## Results table: density, formation energy and volume per atom of crystals of space group P4mm

For 8 crystals of space group P4mm, the density, formation energy and volume per atom were calculated in the unnamed plane-wave code at the PBE level and are listed below. Unlike the other columns, the mean atomic mass is taken from the formula rather than calculated.

```json
[
  {"crystal": "GaIn2AsP2", "mean atomic mass (u)": 72.7, "density (g/cm³)": 5.542, "formation energy (eV/atom)": 0.021, "volume per atom (Å³)": 21.8},
  {"crystal": "YCd4SbSO3", "mean atomic mass (u)": 74.0, "density (g/cm³)": 6.108, "formation energy (eV/atom)": -1.011, "volume per atom (Å³)": 20.1},
  {"crystal": "Ti2HgO2", "mean atomic mass (u)": 65.7, "density (g/cm³)": 6.130, "formation energy (eV/atom)": -1.571, "volume per atom (Å³)": 17.8},
  {"crystal": "NbCr2RuC2", "mean atomic mass (u)": 53.7, "density (g/cm³)": 7.909, "formation energy (eV/atom)": 0.030, "volume per atom (Å³)": 11.3},
  {"crystal": "PdPtRu3Si5", "mean atomic mass (u)": 74.5, "density (g/cm³)": 9.229, "formation energy (eV/atom)": -0.451, "volume per atom (Å³)": 13.4},
  {"crystal": "Cu3Sn2Bi3", "mean atomic mass (u)": 131.9, "density (g/cm³)": 9.462, "formation energy (eV/atom)": 0.205, "volume per atom (Å³)": 23.1},
  {"crystal": "Hf2Ge2TeO", "mean atomic mass (u)": 107.6, "density (g/cm³)": 9.613, "formation energy (eV/atom)": -0.846, "volume per atom (Å³)": 18.6},
  {"crystal": "Ti2Pt3Ir3B2", "mean atomic mass (u)": 127.9, "density (g/cm³)": 14.467, "formation energy (eV/atom)": -0.426, "volume per atom (Å³)": 14.7}
]
```

The highest formation energy in the table belongs to Cu3Sn2Bi3 (0.205 eV/atom), the lowest to Ti2HgO2 (−1.571 eV/atom). No clear relation between formation energy and mean atomic mass shows up in this table. Of the crystals in the table, 3 contain oxygen. Their mean formation energy is −1.143 eV/atom, compared with −0.124 eV/atom for the remainder. Some of these crystals exist only on paper, and calculations like these do not tell which ones can be made.